## Calculated distance to the site's neighbours and maximum gap near the Fermi level of potassium-doped crystals

The table lists the distance to the site's neighbours and maximum gap near the Fermi level of 11 potassium-doped crystals, calculated with PBEsol in GPAW.

| crystal | crystal structure | defect | mean distance to neighbours (Å) | max. gap near the Fermi level (eV) |
|---|---|---|---|---|
| Ba3CdF8 | Pm | K-doped, cell of 24 atoms | 2.8346 | 4.952 |
| Rb2SnBr6 | Fm-3m | K-doped, cell of 36 atoms | 3.7356 | 1.923 |
| BaSrCa2Sn2 | Pmn2_1 | K-doped, cell of 24 atoms | 3.3843 | 0.229 |
| BaZrO3 | cubic perovskite | K-doped, cell of 35 atoms | 3.0099 | 3.251 |
| NaLi2H3 | P-3m1 | K-doped, cell of 54 atoms | 2.4488 | 3.713 |
| RbMgH3 | cubic perovskite | K-doped, cell of 40 atoms | 2.8435 | 2.159 |
| LiGa2AgTe4 | I-4 | K-doped, cell of 32 atoms | 3.1311 | 1.063 |
| Cs2P3 | Fmmm | K-doped, cell of 30 atoms | 3.4732 | 0.695 |
| CsRbNaScF6 | F-43m | K-doped, cell of 40 atoms | 3.0043 | 7.107 |
| SrB4S7 | Pmn2_1 | K-doped, cell of 48 atoms | 3.2708 | 2.588 |
| CsSi | I4_1/acd | K-doped, cell of 32 atoms | 3.7548 | 1.099 |

Most crystals with a larger maximum gap near the Fermi level show a smaller distance to the site's neighbours. The tendency does not hold for K-doped CsSi and K-doped BaSrCa2Sn2. Although K-doped CsSi has a larger maximum gap near the Fermi level, 1.099 eV against 0.229 eV, its distance to the site's neighbours of 3.7548 Å is larger than the 3.3843 Å of K-doped BaSrCa2Sn2. Among these crystals, the maximum gap near the Fermi level is largest for K-doped CsRbNaScF6 (7.107 eV) and smallest for K-doped BaSrCa2Sn2 (0.229 eV).